# Table: band gap, mean nearest-neighbour distance, ionisation energy and surface energy of films that contain oxygen

Here we look at 7 films that contain oxygen. For each one the table gives band gap, mean nearest-neighbour distance, ionisation energy and surface energy, calculated with PBE using VASP.

```
crystal          crystal structure    film  band gap (eV)  mean nearest-neighbour distance (Å)  ionisation energy (eV)  surface energy (J/m²)
ZrO2(001)                   P2_1/c   5.3 Å           3.92                                 2.00                     7.0                    1.0
BaMgC2O6(11-20)               R-3m   7.6 Å           3.80                                 1.51                     6.4                    0.7
SiO2(0001)                  P3_121   9.2 Å           3.60                                 1.60                     8.4                    2.2
Na2TeO3(100)                  Pma2   5.3 Å           2.69                                 2.10                     4.0                    0.3
SnCO4(100)                     I-4   9.7 Å           2.02                                 1.50                     8.3                   -0.3
GeSnO4(010)                 Pmn2_1   9.3 Å           1.46                                 1.94                     8.1                    0.9
Bi2SeO2(101)                I4/mmm  11.2 Å           1.32                                 2.37                     4.6                    0.4
```

Most crystals with a larger mean nearest-neighbour distance have a lower ionisation energy. This is a tendency, not a strict rule. The tendency does not hold everywhere. Take GeSnO4(010) and BaMgC2O6(11-20). The mean nearest-neighbour distance of GeSnO4(010) is 1.94 Å and that of BaMgC2O6(11-20) is 1.51 Å, so GeSnO4(010) has the larger mean nearest-neighbour distance. Even so, the ionisation energy of GeSnO4(010) is higher than that of BaMgC2O6(11-20), 8.1 eV compared with 6.4 eV. For the ionisation energy, the two ends of the range are SiO2(0001) and Na2TeO3(100). SiO2(0001) sits at the top with 8.4 eV, and Na2TeO3(100) sits at the bottom with 4.0 eV. The mean nearest-neighbour distance alone does not fix the ionisation energy. BaMgC2O6(11-20) and SnCO4(100) have a similar mean nearest-neighbour distance, 1.51 Å and 1.50 Å, and still a clearly different ionisation energy, 6.4 eV and 8.3 eV.